**Mean nearest-neighbour distance, density, effective electron mass and band gap for a set of crystals that contain gallium**

We report the mean nearest-neighbour distance, density, effective electron mass and band gap of 6 crystals that contain gallium, calculated at the PBEsol level with the unnamed plane-wave code. Compared with measurements, PBEsol usually gives band gaps that are too small.

```json
[
  {"crystal": "Al2GaInSe6", "structure": "Cm", "mean nearest-neighbour distance (Å)": 2.447, "density (g/cm³)": 5.0, "electron mass (mₑ)": 0.15, "band gap (eV)": 0.49},
  {"crystal": "GaAuSnS4", "structure": "I-4", "mean nearest-neighbour distance (Å)": 2.339, "density (g/cm³)": 5.3, "electron mass (mₑ)": 0.14, "band gap (eV)": 0.78},
  {"crystal": "ScGaIn2N4", "structure": "R-3m", "mean nearest-neighbour distance (Å)": 2.226, "density (g/cm³)": 7.3, "electron mass (mₑ)": 0.29, "band gap (eV)": 1.17},
  {"crystal": "LaYGa2O6", "structure": "I-42m", "mean nearest-neighbour distance (Å)": 2.042, "density (g/cm³)": 6.8, "electron mass (mₑ)": 0.78, "band gap (eV)": 3.64},
  {"crystal": "Zn2GaNO2", "structure": "Cmc2_1", "mean nearest-neighbour distance (Å)": 1.919, "density (g/cm³)": 5.8, "electron mass (mₑ)": 0.15, "band gap (eV)": 1.09},
  {"crystal": "GaCuW2O8", "structure": "P2", "mean nearest-neighbour distance (Å)": 1.883, "density (g/cm³)": 8.2, "electron mass (mₑ)": 1.58, "band gap (eV)": 0.61}
]
```

The highest density in the table belongs to GaCuW2O8 (8.2 g/cm³), the lowest to Al2GaInSe6 (5.0 g/cm³). A higher density mostly goes with a larger effective electron mass, though not in every case. An exception is GaAuSnS4, whose density of 5.3 g/cm³ exceeds that of Al2GaInSe6 (5.0 g/cm³), yet whose effective electron mass (0.14 mₑ) is smaller than that of Al2GaInSe6 (0.15 mₑ). The 3 crystals that contain oxygen have a mean density of 6.9 g/cm³, the others 5.9 g/cm³.